Results for crystals with the Heusler structure: density and lattice parameter a

This memo reports the density and lattice parameter a of 9 crystals with the Heusler structure. All values were calculated with PBE using VASP 6.6.1.

```
crystal  density (g/cm³)  a (Å)
TiZnIr2            14.37  6.127
TbInAu2            12.70  7.042
Ti2MnOs            10.03  6.089
NbMnRu2             9.79  6.193
LiCuPd2             8.67  6.010
ZrCdCu2             8.32  6.416
AlFeCo2             7.21  5.697
PrMg2Cd             5.09  7.332
LiMg2Ga             2.80  6.673
```

The density and the lattice parameter a of these crystals do not appear to be related in any clear way.